### Maximum zone-centre phonon frequency without LO shift, elastic constant C33 and elastic constant C13 of crystals that contain yttrium from calculation

The following table reports calculated maximum zone-centre phonon frequency without LO shift, elastic constant C33 and elastic constant C13 for 11 crystals that contain yttrium, obtained with PET-MAD-S 1.6 in UPET. The column for the mean atomic mass contains values derived from the chemical formulae, not from the calculations.

```
crystal        structure  max. phonon at Γ, no LO shift (cm⁻¹)  C33 (GPa)  mean atomic mass (u)  C13 (GPa)
YGe2Pb2            P-3m1                                 191.9       37.4                129.71      19.47
LaYNi2Se6         P4/mmm                                 283.6      109.2                 81.90      63.13
Cs2YAgCl6         P4/mmm                                 291.6       30.0                 67.53       7.23
Y2InN3            I4/mmm                                 568.5      295.4                 55.78      95.48
LaYNi2S6          P4/mmm                                 431.3      171.4                 53.76      73.74
Y3ScGa4In4N12       P3m1                                 632.0      375.2                 50.75      95.03
YGa4N5              R-3m                                 686.8      475.2                 43.78     100.76
YSc2InN4            P4mm                                 607.8      265.5                 43.71     104.17
LuYP4C4             P4/m                                1225.7      142.5                 43.58      36.96
YAl2InN4             I-4                                 703.3      166.9                 39.21     138.54
YAl2InN4            P3m1                                 835.5      303.4                 39.21     103.58
```

With an elastic constant C33 of 475.2 GPa, YGa4N5 stands at the upper end of the range, while Cs2YAgCl6, at 30.0 GPa, marks the lower end. The elastic constant C33 and the elastic constant C13 are positively correlated: where the elastic constant C33 is higher, the elastic constant C13 is usually higher too. This trend is not without exceptions. Y3ScGa4In4N12 has a higher elastic constant C33 than YAl2InN4 (I-4) (375.2 GPa against 166.9 GPa), yet its elastic constant C13 is lower (95.03 GPa against 138.54 GPa). The mean elastic constant C33 is 313.6 GPa among the 6 crystals that contain nitrogen and 98.1 GPa among the remaining ones.